The values of band gap, density and mean nearest-neighbour distance in this table are calculated, not measured. They come from TM runs in VASP 6.6.1 for 6 crystals that contain mercury.

\begin{tabular}{lrrrr}
\hline
crystal & structure & band gap (eV) & density (g/cm³) & mean nearest-neighbour distance (Å) \\
\hline
Hg4TeSe3 & Cmmm & 0.0 & 10.0 & 2.87 \\
Hg3PbTe4 & Pm-3m & 0.0 & 9.5 & 3.07 \\
HgTe & wurtzite & 0.0 & 7.8 & 2.83 \\
MgHgSe2 & P-4m2 & 0.6 & 5.8 & 2.60 \\
HgPbSe2 & P-4m2 & 0.7 & 6.9 & 2.78 \\
Mg3HgTe4 & P-43m & 1.4 & 4.9 & 2.78 \\
\hline
\end{tabular}

The band gap tends to fall as the density rises. Some crystals do not follow this. HgPbSe2 has a higher density than MgHgSe2, at 6.9 g/cm³ against 5.8 g/cm³. Yet its band gap is larger, at 0.7 eV against 0.6 eV.